The table below lists the elastic constant C44, minimum direct gap and effective hole mass of 7 crystals that contain magnesium, all calculated with PBE+D3 in SIESTA.

| crystal | structure | C44 (GPa) | minimum direct gap (eV) | hole mass (mₑ) |
|---|---|---|---|---|
| CaMgGe | half-Heusler | 22.5 | 1.356 | 1.013 |
| Mg4TeSe3 | P-43m | 20.7 | 2.346 | 0.499 |
| MgTe | zinc blende | 15.7 | 2.553 | 0.422 |
| MgHgS2 | P-4m2 | 21.7 | 1.346 | 0.390 |
| Mg2CdHg2S5 | I-4m2 | 21.5 | 1.117 | 0.384 |
| MgZnSe2 | R3m | 15.6 | 1.799 | 0.336 |
| MgHgS2 | R3m | 13.2 | 0.932 | 0.299 |

By and large, the larger the effective hole mass, the higher the elastic constant C44. Not every pair fits. With an effective hole mass of 0.499 mₑ, Mg4TeSe3 is ahead of MgHgS2 (P-4m2) at 0.390 mₑ, but its elastic constant C44 of 20.7 GPa is lower than the 21.7 GPa of MgHgS2 (P-4m2).

A further case is MgTe set beside Mg2CdHg2S5. Here the larger effective hole mass belongs to MgTe, 0.422 mₑ against 0.384 mₑ, yet MgTe comes out with an elastic constant C44 of 15.7 GPa, which is lower than the 21.5 GPa of Mg2CdHg2S5. CaMgGe tops the list for elastic constant C44 with 22.5 GPa, while MgHgS2 (R3m) comes last with 13.2 GPa.